# Crystals that contain oxygen: calculated maximum zone-centre phonon frequency without LO shift and effective electron mass

The table below contains 13 crystals that contain oxygen, together with their maximum zone-centre phonon frequency without LO shift and effective electron mass as calculated in CP2K with LDA.

```
crystal    structure  max. phonon at Γ, no LO shift (cm⁻¹)  electron mass (mₑ)
CaZnO2         P-4m2                                510.75                0.27
SnPbO3          Amm2                                649.25                0.28
ZnSnO2        P2_1/m                                597.68                0.36
ZnSnO2          P4mm                                547.92                0.47
ZrO2        I4_1/amd                                640.59                0.57
Sc2AlGaO6         Cm                                779.63                0.60
ZrSiO4         F-43m                               1061.79                0.63
ScAlO3      P6_3/mmc                                793.22                0.72
SiO2          P6_222                               1189.92                0.83
Y2ScAlO6       P-6m2                                853.88                0.85
TiSi2SnO8      P-4m2                               1164.55                1.01
TiO2          P6_222                               1009.61                1.11
TiSiO4         F-43m                               1086.96                3.25
```

On the whole, a higher maximum zone-centre phonon frequency without LO shift goes together with a larger effective electron mass in this table. The tendency does not hold for every pair. For SiO2, the maximum zone-centre phonon frequency without LO shift is higher than for TiO2 (1189.92 cm⁻¹ and 1009.61 cm⁻¹), but the effective electron mass is smaller (0.83 mₑ and 1.11 mₑ). The mean maximum zone-centre phonon frequency without LO shift is 1125.81 cm⁻¹ for the 4 crystals that contain silicon and 709.17 cm⁻¹ for the others. The maximum zone-centre phonon frequency without LO shift ranges from 510.75 cm⁻¹ for CaZnO2 to 1189.92 cm⁻¹ for SiO2.